Table of mean nearest-neighbour distance and density for crystals that contain silicon

We calculated the mean nearest-neighbour distance and density of 10 crystals that contain silicon with SCAN, using VASP 6.6.1. The table collects the results. The column with the mean atomic mass needs no calculation. The formula fixes it.

```
crystal     structure  mean atomic mass (u)  mean nearest-neighbour distance (Å)  density (g/cm³)
TaCo2Si2       I4/mmm                    71                               2.3049            9.596
YPd2Si2        I4/mmm                    72                               2.5324            7.112
RuSi2        fluorite                    52                               2.4328            5.889
CoNi2Si6        P-3m1                    38                               2.2850            5.036
Si3Pb             R3m                    73                               2.4206            5.022
SiGeSn           Pmm2                    73                               2.5110            4.762
Si3Ge2SnC2       Amm2                    47                               2.0713            4.718
La3AgSiS7        P6_3                    65                               2.4264            4.680
SiSe2          P3_221                    62                               2.2950            4.038
SiGe             P3m1                    50                               2.3810            3.923
```

The mean nearest-neighbour distance ranges from 2.0713 Å for Si3Ge2SnC2 up to 2.5324 Å for YPd2Si2. Crystals with a higher mean atomic mass mostly have a larger mean nearest-neighbour distance too.

RuSi2 and TaCo2Si2 are one counterexample. The mean atomic mass of TaCo2Si2 (71 u) is higher than that of RuSi2 (52 u), but the mean nearest-neighbour distance of TaCo2Si2 (2.3049 Å) is smaller than that of RuSi2 (2.4328 Å). Compare SiSe2 with SiGe as well. The mean atomic mass is higher for SiSe2 (62 u) than for SiGe (50 u), and still the mean nearest-neighbour distance of SiSe2 is smaller: 2.2950 Å against 2.3810 Å.